### Results for point defects in crystals that contain selenium: maximum shift of a host atom, defect formation energy and maximum gap near the Fermi level

The table below lists the maximum shift of a host atom, defect formation energy and maximum gap near the Fermi level of 8 point defects in crystals that contain selenium, calculated with rev-vdW-DF2 in VASP.

| crystal | crystal structure | defect | max. shift of a host atom (Å) | defect formation energy (eV) | max. gap near the Fermi level (eV) |
|---|---|---|---|---|---|
| W2Mo2Te5Se3 | P3m1 | W-on-Mo antisite (site 1 of 2), cell of 36 atoms | 0.005 | 0.50 | 0.58 |
| Ge2SeS | Pmn2_1 | Se-on-S antisite, +2.4% biaxial strain in the (010) plane, cell of 32 atoms | 0.103 | 0.24 | 1.09 |
| W2Se3S | P3m1 | Se-on-W antisite (next to 3 S and 3 Se), cell of 24 atoms | 0.166 | 5.19 | 0.44 |
| PtSnSe2S2 | P3m1 | S-on-Sn antisite, cell of 24 atoms | 0.102 | 1.64 | 0.44 |
| WMoTe3Se | P3m1 | W-on-Te antisite (site 2 of 3), cell of 24 atoms | 0.181 | 4.54 | 0.30 |
| GeSb2Te2Se2 | R3m | Li interstitial, cell of 29 atoms | 0.299 | -0.96 | 0.30 |
| W2Mo2Se7S | P3m1 | Se vacancy (site 1 of 7), cell of 35 atoms | 0.094 | 2.97 | 0.59 |
| MoSeS | P6_3mc | Se-on-S antisite, cell of 24 atoms | 0.027 | 0.53 | 0.74 |

In most cases, the crystals whose maximum gap near the Fermi level is larger are those whose maximum shift of a host atom is smaller. The Se-on-S antisite in Ge2SeS and the W-on-Mo antisite in W2Mo2Te5Se3 go against this tendency. The maximum gap near the Fermi level is 1.09 eV for the Se-on-S antisite in Ge2SeS and 0.58 eV for the W-on-Mo antisite in W2Mo2Te5Se3, so it is larger for the Se-on-S antisite in Ge2SeS, but the maximum shift of a host atom of the Se-on-S antisite in Ge2SeS is larger: 0.103 Å compared with 0.005 Å. With 0.299 Å, the maximum shift of a host atom of the Li interstitial in GeSb2Te2Se2 is the largest in this table. The maximum shift of a host atom of the W-on-Mo antisite in W2Mo2Te5Se3, 0.005 Å, is the smallest. The defects are neutral, and their energies are given for atoms exchanged with the pure elements.